## Computed ionisation energy, surface energy, electron affinity and band gap of films with (100) faces

The table lists 7 films with (100) faces with their ionisation energy, surface energy, electron affinity and band gap. We calculated these values with PBEsol, using GPAW 26.7.0.

| crystal | crystal structure | film | ionisation energy (eV) | surface energy (J/m²) | electron affinity (eV) | band gap (eV) |
|---|---|---|---|---|---|---|
| ZrTiO4(100) | I-4m2 | 7.8 Å | 6.825 | 0.7 | 3.8 | 3.0 |
| AlBN2(100) | Pmn2_1 | 12.7 Å | 5.050 | 0.9 | 2.2 | 2.8 |
| ZnP2(100) | Pna2_1 | 4.6 Å | 5.080 | 0.6 | 3.6 | 1.5 |
| Hg5Te4S(100) | Imm2 | 6.8 Å | 5.028 | 0.2 | 4.2 | 0.8 |
| ZnCdO2(100) | Pmn2_1 | 8.5 Å | 5.806 | 0.9 | 5.1 | 0.7 |
| AlIn2As3(100) | I-4m2 | 10.5 Å | 4.970 | 0.6 | 4.3 | 0.7 |
| SnPb3Te2Se2(100) | C2/m | 21.6 Å | 3.927 | 0.4 | 3.7 | 0.2 |

Crystals with a larger band gap tend to have a higher ionisation energy. The trend is not strict. AlBN2(100) and ZnCdO2(100) form an exception. AlBN2(100) leads in band gap, with 2.8 eV against 0.7 eV. Its ionisation energy is lower nonetheless, with 5.050 eV against 5.806 eV. The ionisation energy reaches its maximum of 6.825 eV for ZrTiO4(100). Its minimum, 3.927 eV, belongs to SnPb3Te2Se2(100).